### Iron-doped crystals: density of states near the Fermi level and substitution energy

Here are 12 iron-doped crystals with their density of states near the Fermi level and substitution energy, all calculated with PBEsol in VASP 6.6.1.

\begin{tabular}{lrrrr}
\hline
crystal & crystal structure & defect & DOS within 0.4 eV of the Fermi level (states/eV per atom) & substitution energy (eV) \\
\hline
HfTiN & Cmmm & Fe-doped, cell of 24 atoms & 0.547 & 2.1 \\
Re2C & P6\_3/mmc & Fe-doped, cell of 24 atoms & 0.302 & 0.8 \\
CoNiSn4 & P4/mmm & Fe-doped, cell of 24 atoms & 0.485 & 0.8 \\
PdPtSiGe & Pm & Fe-doped, cell of 32 atoms & 0.274 & 0.5 \\
Ni2Ge & P6\_3/mmc & Fe-doped, cell of 36 atoms & 0.584 & 0.5 \\
MnCo2Sn & Heusler & Fe-doped, cell of 32 atoms & 0.524 & 0.4 \\
Al5Ni2 & P6\_3/mmc & Fe-doped, cell of 28 atoms & 0.352 & 0.2 \\
Co5Pd & R32 & Fe-doped, cell of 24 atoms & 0.957 & 0.0 \\
LiCo2 & P6\_3/mmc & Fe-doped, cell of 36 atoms & 1.001 & 0.0 \\
MnAlCo2 & Heusler & Fe-doped, cell of 32 atoms & 0.617 & 0.0 \\
CoCu & NiAs type & Fe-doped, cell of 36 atoms & 1.007 & -0.1 \\
CrCo2Si & Heusler & Fe-doped, cell of 32 atoms & 0.715 & -0.2 \\
\hline
\end{tabular}

I see a tendency for the substitution energy to be lower in crystals whose density of states near the Fermi level is higher. Fe-doped HfTiN and Fe-doped PdPtSiGe go against this: Fe-doped HfTiN has the higher density of states near the Fermi level (0.547 states/eV per atom against 0.274 states/eV per atom), yet its substitution energy is higher, 2.1 eV against 0.5 eV. The mean density of states near the Fermi level is 0.758 states/eV per atom among the crystals that contain cobalt (there are 7) and 0.412 states/eV per atom among the others. Each defect is neutral, and its energy is for atoms exchanged with the pure elements.